Calculated values of maximum zone-centre phonon frequency without LO shift, minimum optical phonon frequency and volume per atom for 8 crystals that contain gallium are collected in the table. The calculations used r2SCAN in VASP 6.6.1.

| crystal | max. phonon at Γ, no LO shift (cm⁻¹) | min. optical phonon at Γ (cm⁻¹) | volume per atom (Å³) |
|---|---|---|---|
| GaIn2Sb3 (Imm2) | 208 | 43.12 | 33.01 |
| Ga2InSbAs2 (P3m1) | 245 | 35.58 | 26.78 |
| AlGa2InAs4 (P-4m2) | 373 | 53.65 | 24.14 |
| Ga4As3P (Amm2) | 345 | 63.23 | 22.08 |
| Ga2TeS (P4/mmm) | 193 | -141.94 | 21.74 |
| Ba2TaGaO6 (Fm-3m) | 794 | 131.55 | 13.14 |
| Sc2GaInN4 (C2/m) | 641 | 109.34 | 11.29 |
| Ga3AlN4 (P3m1) | 781 | 107.37 | 11.18 |

GaIn2Sb3 shows the largest volume per atom here (33.01 Å³), Ga3AlN4 the smallest (11.18 Å³). As a rule, a larger volume per atom goes with a lower maximum zone-centre phonon frequency without LO shift in this table.

Ga2InSbAs2 runs against this: its volume per atom is larger than that of Ga2TeS (26.78 Å³ against 21.74 Å³), yet its maximum zone-centre phonon frequency without LO shift, 245 cm⁻¹, is higher than the 193 cm⁻¹ of Ga2TeS. A mean volume per atom of 23.80 Å³ belongs to the 4 crystals that contain indium. For the remaining crystals it is 17.04 Å³. Reading the table: each phonon frequency listed with a minus sign is imaginary. Where one appears, the structure is not stable as given. These calculations say nothing about whether each crystal can be made, and a few exist only on paper.